For 18 crystals with the rock-salt structure, the formation energy and lattice parameter a given here were calculated with SevenNet-0, using SevenNet.

| crystal | formation energy (eV/atom) | a (Å) |
|---|---|---|
| SrO | -2.76 | 5.208 |
| LaS | -2.16 | 5.877 |
| ScN | -1.95 | 4.512 |
| ScS | -1.89 | 5.223 |
| HfN | -1.78 | 4.537 |
| HfC | -1.00 | 4.650 |
| NbN | -0.91 | 4.452 |
| MgTe | -0.83 | 5.976 |
| PbSe | -0.58 | 6.223 |
| PbS | -0.54 | 6.010 |
| TiTe | -0.51 | 5.592 |
| CuO | -0.44 | 4.237 |
| YSi | -0.43 | 5.832 |
| LiH | -0.41 | 4.007 |
| PtSi | -0.40 | 5.028 |
| SnAs | -0.09 | 5.828 |
| InN | 0.25 | 4.711 |
| GeC | 1.20 | 4.370 |

Within this table, the formation energy and the lattice parameter a show no clear relation to each other. Of the crystals listed, 4 contain nitrogen. Their lattice parameter a averages 4.553 Å, while the remaining crystals average 5.290 Å. With 6.223 Å, PbSe shows the largest lattice parameter a of the set, while LiH, with 4.007 Å, shows the smallest.